### Mean nearest-neighbour distance and surface energy of films that contain silicon

This table lists the mean nearest-neighbour distance and surface energy of 18 films that contain silicon. The values were calculated with MACE-MPA-0 in MACE 0.3.16.

\begin{tabular}{lrrrr}
\hline
crystal & crystal structure & film & mean nearest-neighbour distance (Å) & surface energy (J/m²) \\
\hline
SiCO4(010) & Cc & 11.7 Å & 1.40 & 0.513 \\
Si3N4(0001) & P6\_3/m & 5.8 Å & 1.67 & 2.603 \\
TiSiO4(100) & Cmmm & 12.6 Å & 1.79 & 0.562 \\
Mg2SiSnN4(100) & I-4 & 7.1 Å & 1.86 & 2.704 \\
NiSi2(110) & fluorite & 5.8 Å & 2.32 & 1.211 \\
VCo2MoSi2(100) & Pmn2\_1 & 7.1 Å & 2.33 & 2.807 \\
NiMoSi(110) & half-Heusler & 9.9 Å & 2.36 & 1.839 \\
HfVNiSi2(100) & I-4m2 & 5.6 Å & 2.41 & 2.050 \\
Pd2SiGe(100) & Pmn2\_1 & 6.9 Å & 2.45 & 1.175 \\
LaNi2Si(11-20) & R-3m & 8.0 Å & 2.46 & 1.289 \\
ZrTiSi2(010) & P2\_1/m & 7.4 Å & 2.50 & 1.878 \\
LaNiSi2(001) & Cmcm & 8.2 Å & 2.51 & 1.222 \\
W2MoSi6(001) & Fmmm & 6.8 Å & 2.55 & 1.958 \\
NbWSi2Ge2(010) & Amm2 & 4.7 Å & 2.58 & 1.452 \\
ZrSi(010) & Cmcm & 14.9 Å & 2.60 & 1.869 \\
TiSi(100) & Cmmm & 9.1 Å & 2.63 & 1.801 \\
SrAuSi3(100) & I4mm & 4.4 Å & 2.64 & 0.629 \\
La2CdSi(010) & Amm2 & 9.1 Å & 2.93 & 0.786 \\
\hline
\end{tabular}

The mean nearest-neighbour distance does not show a clear connection to the surface energy here. A mean surface energy of 2.201 J/m² is found for the 3 crystals that contain molybdenum. The remaining crystals give a mean of 1.450 J/m². The surface energy ranges from 0.513 J/m² for SiCO4(010) to 2.807 J/m² for VCo2MoSi2(100).